### Calculated Poisson's ratio and transverse speed of sound of crystals that contain oxygen

For 11 crystals that contain oxygen, the Poisson's ratio and transverse speed of sound were calculated with PET-MAD-S 1.6 using UPET, and the results are collected in the table below.

| crystal | Poisson's ratio | transverse speed of sound (km/s) |
|---|---|---|
| PbSeO3 (P2_1/m) | 0.357 | 1.4 |
| ZnO (zinc blende) | 0.377 | 2.6 |
| TaAgO3 (R-3c) | 0.322 | 3.0 |
| Ta2NbWO6 (Cm) | 0.279 | 3.2 |
| NbWO4 (I-4m2) | 0.313 | 3.2 |
| ZnO (rock salt) | 0.314 | 3.3 |
| MgCdO2 (P4/mmm) | 0.287 | 3.5 |
| SrCaO2 (P4/nmm) | 0.215 | 3.9 |
| AlInO3 (P6_3/mmc) | 0.290 | 4.1 |
| GeSnO4 (Cmmm) | 0.272 | 4.2 |
| AlCuO2 (P6_3/mmc) | 0.278 | 4.3 |

Among these crystals, the Poisson's ratio is highest for ZnO (zinc blende) (0.377) and lowest for SrCaO2 (0.215). The Poisson's ratio and the transverse speed of sound tend to move in opposite directions: crystals with a higher Poisson's ratio mostly show a lower transverse speed of sound. AlInO3 departs from this tendency: its Poisson's ratio is higher than that of Ta2NbWO6 (0.290 against 0.279), yet its transverse speed of sound is higher (4.1 km/s against 3.2 km/s). The same irregularity appears for AlCuO2 relative to SrCaO2. Here AlCuO2 has the higher Poisson's ratio of the two, with 0.278 against 0.215, and yet its transverse speed of sound is higher, amounting to 4.3 km/s as against 3.9 km/s for SrCaO2.